Electron affinity and band gap across single layers that contain sulfur

Take 10 single layers that contain sulfur. Their electron affinity and band gap were worked out with PBE0@PBE in GPAW, and that is what the table shows. The geometries used here come from an earlier relaxation with r2SCAN.

| crystal | electron affinity (eV) | band gap (eV) |
|---|---|---|
| Al3Se2S | 3.339 | 3.4 |
| PtSnS4 | 4.327 | 2.8 |
| In2SeS | 3.882 | 3.1 |
| Sn3Se4S2 | 4.700 | 2.3 |
| ZrHf3SeS7 | 4.375 | 2.7 |
| InS | 3.939 | 3.3 |
| ZrHf3Se6S2 | 4.400 | 2.2 |
| GaS | 3.136 | 3.9 |
| ZrHf3S8 | 4.434 | 2.9 |
| ZrHf3Se5S3 | 4.446 | 2.2 |

If you sort by band gap, the electron affinities tend to drop as you go, so a larger band gap mostly goes with a smaller electron affinity. Compare ZrHf3S8 with ZrHf3SeS7. The band gap is larger for ZrHf3S8 (2.9 eV against 2.7 eV), but the electron affinity of ZrHf3S8 is larger (4.434 eV against 4.375 eV).

If you run down the column, Sn3Se4S2 has the largest electron affinity at 4.700 eV, and GaS has the smallest at 3.136 eV. If you split the table, the 4 crystals that contain zirconium come to a mean electron affinity of 4.414 eV, and the rest to 3.887 eV.